For 13 sheets that contain antimony, the energy above the bulk and layer spacing were computed with PBE+D3(BJ). The program used was the unnamed code. The table summarises the results.

```
crystal           form  energy above the bulk (J/m²)  layer spacing (Å)
Bi2Sb2Te3Se3  2 layers                          0.44             9.7517
Sb2Te3        3 layers                          0.47            10.0071
BiSb3Te5Se    3 layers                          0.45             9.9358
Bi3SbTe6      3 layers                          0.44            10.1228
InBi2SbTe4S2  2 layers                          0.42             9.7041
CdPtSb3       2 layers                          0.90             8.1797
BiSb3Te3Se3   3 layers                          0.46             9.7600
GaSb3Te2Se4   2 layers                          0.45             9.6570
Sb4Te3Se2S    3 layers                          0.43             9.7105
Bi2Sb2Te5Se   3 layers                          0.42            10.0270
InBi4SbTe9    2 layers                          0.45            10.0874
BiSb5Te9      2 layers                          0.45            10.0750
Bi2Sb2Te5S    2 layers                          0.41            10.0445
```

For the crystals listed, energy above the bulk and layer spacing appear to be unrelated. If we separate the 9 crystals that contain bismuth from the rest, we find an average energy above the bulk of 0.44 J/m² for this group and 0.56 J/m² for the remaining crystals. The energy above the bulk ranges from 0.41 J/m² for Bi2Sb2Te5S to 0.90 J/m² for CdPtSb3.